This table holds calculated density and formation energy for 14 crystals of three elements. The calculations used PBE+D3(BJ) as implemented in VASP. The mean atomic mass is not a calculated result. It follows from the formula.

```
crystal	structure	density (g/cm³)	formation energy (eV/atom)	mean atomic mass (u)
AlB5P6	Amm2	2.3	0.15	22.24
P6TeSe5	P3m1	4.9	0.07	59.02
InAuS2	P3m1	6.3	-0.26	93.98
GaInTe2	Pm	5.6	-0.28	109.94
Re2SeS3	P-3m1	8.7	-0.31	91.26
SnSeS	P3m1	5.3	-0.44	76.58
InCuBr4	P3m1	5.3	-0.61	83.00
NbGaS4	P-6m2	4.4	-0.64	48.48
ZnGa2S4	I-42m	3.9	-0.82	47.58
WMo3S8	P-6m2	5.8	-0.99	60.68
TaVS4	P-6m2	5.6	-1.06	60.02
ZrTiSe4	P-6m2	5.5	-1.07	75.83
LiAsO2	P4mm	4.0	-1.38	28.46
GdYBr6	C2	4.3	-2.13	90.70
```

In most cases, the mean atomic mass is higher where the density is higher. Compare TaVS4 and GdYBr6: density 5.6 g/cm³ against 4.3 g/cm³, mean atomic mass 60.02 u against 90.70 u. Despite the higher density, TaVS4 has the lower mean atomic mass.

Why GdYBr6 is less dense than TaVS4 despite heavier atoms: they take up more room (34.77 Å³ per atom against 17.76 Å³). AlB5P6 sits at the bottom in density with 2.3 g/cm³. Re2SeS3 sits at the top with 8.7 g/cm³. Of the listed crystals, 4 contain selenium. Their mean density is 6.1 g/cm³, against 4.8 g/cm³ for the remainder.